Here are 9 crystals of space group R-3m. Their band gaps were calculated with PBE+SOC in VASP. All structures had been relaxed with PBEsol before these runs. The mean atomic mass column is taken from the formula, not calculated.

| crystal | band gap (eV) | mean atomic mass (u) |
|---|---|---|
| LiRhO2 | 1.42 | 35 |
| W3Mo | 0.00 | 162 |
| Si4Ge | 0.48 | 37 |
| GePb4 | 0.00 | 180 |
| Sb | 0.00 | 122 |
| BaPb3Se2S2 | 0.49 | 123 |
| Lu | 0.00 | 175 |
| SrPb3Se2S2 | 0.46 | 116 |
| CaPb3Se2S2 | 0.38 | 110 |

The band gap grows steadily down the group: CaPb3Se2S2 0.38 eV, SrPb3Se2S2 0.46 eV, BaPb3Se2S2 0.49 eV. A higher mean atomic mass usually goes with a smaller band gap. Compare BaPb3Se2S2 and CaPb3Se2S2: the mean atomic mass of BaPb3Se2S2 is higher (123 u against 110 u), while its band gap is larger (0.49 eV against 0.38 eV).